## Densities of states near the Fermi level computed for crystals of space group P-6m2

We calculate the densities of states near the Fermi level of 13 crystals of space group P-6m2 with LAK in VASP 6.6.1, and the following table reports the results. Before these calculations, we relax the crystal structures with PBE. Unlike the other columns, the mean atomic mass requires no calculation, since the formula determines it.

```
crystal     mean atomic mass (u)  DOS within 0.2 eV of the Fermi level (states/eV per atom)
PdPt5                        180                                                      1.719
Ti2P4S                        36                                                      0.596
Ti2P4Se                       43                                                      0.533
Ni2Pd2SiGe                    72                                                      0.487
Al3Ni2Cu3                     49                                                      0.483
Ti2P4Te                       50                                                      0.422
BaLaZn2Ge2                    92                                                      0.379
Nb3GeS4O                      55                                                      0.321
Cu6AgPt                       86                                                      0.275
HfTiN2                        64                                                      0.269
BaSrZn2Ge2                    83                                                      0.261
Al2TlCuO4                     48                                                      0.128
CuBC                          29                                                      0.119
```

PdPt5 shows the highest density of states near the Fermi level in the table (1.719 states/eV per atom), while CuBC shows the lowest (0.119 states/eV per atom). We find no clear connection between the mean atomic mass and the density of states near the Fermi level of these crystals. We see a steady fall in the density of states near the Fermi level when a single element moves down its group: Ti2P4S 0.596 states/eV per atom, Ti2P4Se 0.533 states/eV per atom, Ti2P4Te 0.422 states/eV per atom.